## Results for crystals of space group P-4m2: band gap, Poisson's ratio and shear modulus

The band gap, Poisson's ratio and shear modulus of 12 crystals of space group P-4m2 are listed below. They were computed with VASP, using r2SCAN+D3(BJ).

```
crystal     band gap (eV)  Poisson's ratio  shear modulus (GPa)
HgCdTe2             0.315             0.35                 13.8
HgCdSe2             0.162             0.38                 14.0
Cd2TeS              0.951             0.37                 14.5
CdHgS2              0.635             0.39                 15.1
Cd2SeS              1.254             0.38                 15.6
Mg2SeS              3.528             0.35                 19.3
In2SbAs             0.000             0.30                 24.4
In2AsP              0.604             0.29                 32.3
Ga2SbAs             0.307             0.24                 40.1
Al3GaSb2P2          1.042             0.26                 40.8
Ga2AsP              1.529             0.23                 53.2
B2SbAs              0.944             0.15                110.3
```

The shear modulus of B2SbAs is 110.3 GPa, the highest in the table. The shear modulus of HgCdTe2 is 13.8 GPa, the lowest. Most crystals with a higher shear modulus have a lower Poisson's ratio. The rule is not strict. The tendency fails for CdHgS2 and HgCdTe2. Of the two, CdHgS2 has the higher shear modulus, with 15.1 GPa against 13.8 GPa. But the Poisson's ratio of CdHgS2 is higher: 0.39 against 0.35. The 5 crystals that contain arsenic have a mean shear modulus of 52.1 GPa. For the others, the mean is 19.0 GPa.